**Crystals of space group I4_1/amd: density and volume per atom**

Using PBE in the unnamed code, we calculated the density and volume per atom of 10 crystals of space group I4_1/amd, and the results are listed below.

```
crystal,density (g/cm³),volume per atom (Å³)
In,6.63,28.8
Y2S,4.35,26.7
Sc,3.02,24.8
Ag,9.07,19.8
SnC2,4.38,18.0
Rh,10.95,15.6
Cu,8.01,13.2
Be2Au,9.43,12.6
AlH3,1.25,9.9
TiB2,4.52,8.5
```

For volume per atom, the extremes are In (28.8 Å³), with the largest value, and TiB2 (8.5 Å³), with the smallest value. There is no obvious link between density and volume per atom among these crystals. Density is the mean atomic mass divided by the volume per atom. With mass in u and volume in Å³, multiplying by 1.6605 gives g/cm³. The density of Y2S is 4.35 g/cm³, almost the same as the 4.38 g/cm³ of SnC2. Their volume per atom values are clearly apart, though, at 26.7 Å³ and 18.0 Å³.